# Calculated maximum shift of a host atom and outward shift of the neighbours of carbon vacancies

The table lists maximum shift of a host atom and outward shift of the neighbours for 18 carbon vacancies. All values were calculated with PBEsol in the unnamed plane-wave code.

| crystal | crystal structure | defect | max. shift of a host atom (Å) | mean outward shift of neighbours (Å) |
|---|---|---|---|---|
| WMo2C3 | P-6m2 | C vacancy (next to 6 Mo), cell of 23 atoms | 0.024 | 0.01 |
| YRh3C | Pm-3m | C vacancy, cell of 39 atoms | 0.061 | 0.01 |
| Ti8C5 | R-3m | C vacancy (site 3 of 3), cell of 25 atoms | 0.068 | 0.06 |
| Hf3W3C5 | Cm | C vacancy (site 2 of 3), cell of 32 atoms | 0.071 | 0.03 |
| Hf4TiC5 | R-3m | C vacancy (site 2 of 3), cell of 39 atoms | 0.073 | 0.07 |
| TiNbC2 | P4/mmm | C vacancy (next to 4 Nb and 2 Ti), cell of 31 atoms | 0.100 | 0.10 |
| Zr2Ta5C7 | C2/m | C vacancy (site 2 of 4), cell of 27 atoms | 0.108 | 0.07 |
| TaNbC2 | Pmma | C vacancy (next to 4 Nb and 2 Ta), cell of 31 atoms | 0.110 | 0.07 |
| Ti2CN | Pmmn | C vacancy, cell of 31 atoms | 0.119 | 0.11 |
| TaNbVC3 | C2/m | C vacancy (next to 2 Nb, 1 Ta and 3 V), cell of 23 atoms | 0.134 | 0.08 |
| TiSiC2 | R3m | C vacancy (next to 3 Si and 1 Ti), −1% biaxial strain in the (0001) plane, cell of 63 atoms | 0.195 | 0.03 |
| ThAl4C4 | I4/m | C vacancy, cell of 26 atoms | 0.233 | 0.08 |
| Nb2WSi3C6 | P3m1 | C vacancy (site 5 of 6), cell of 47 atoms | 0.276 | −0.25 |
| SiC4 | R-3m | C vacancy (site 4 of 4), cell of 69 atoms | 0.297 | 0.27 |
| Nb2Si3C5 | P3m1 | C vacancy (site 1 of 5), cell of 39 atoms | 0.558 | 0.21 |
| CsCuC2 | P4_2/mmc | C vacancy, cell of 31 atoms | 0.592 | −0.59 |
| LaBC | I4mm | C vacancy, cell of 23 atoms | 1.513 | −1.51 |
| Si9GeC2 | Cm | C vacancy (site 1 of 2), cell of 23 atoms | 1.785 | −0.25 |

At the top of the range in outward shift of the neighbours stands the C vacancy in SiC4 with 0.27 Å. At the bottom stands the C vacancy in LaBC with −1.51 Å. The maximum shift of a host atom and the outward shift of the neighbours of these crystals vary independently, as far as the table shows.